Calculations with revPBE in SIESTA 5.4.2 were performed for 6 crystals that contain molybdenum, and the resulting net spin moments per atom are collected in the table below. The values of the mean atomic mass follow directly from the chemical formula and are not calculated results.

| crystal | structure | mean atomic mass (u) | net moment per atom (μB) |
|---|---|---|---|
| HfMoN2F2 | P-4m2 | 56.74 | 0.333 |
| FeMo | CsCl type | 75.90 | 1.017 |
| TiCo2Mo | Heusler | 65.42 | 0.901 |
| VCo4Mo | C2/m | 63.77 | 0.546 |
| VCo3NiMo | C2 | 63.73 | 0.382 |
| Hf2TiMo | Heusler | 125.20 | 0.441 |

The net spin moment per atom ranges from 0.333 μB for HfMoN2F2 to 1.017 μB for FeMo. A larger net spin moment per atom tends to go with a higher mean atomic mass in this table. This does not hold for TiCo2Mo and Hf2TiMo. The net spin moment per atom of TiCo2Mo is larger (0.901 μB against 0.441 μB), but its mean atomic mass is lower (65.42 u against 125.20 u).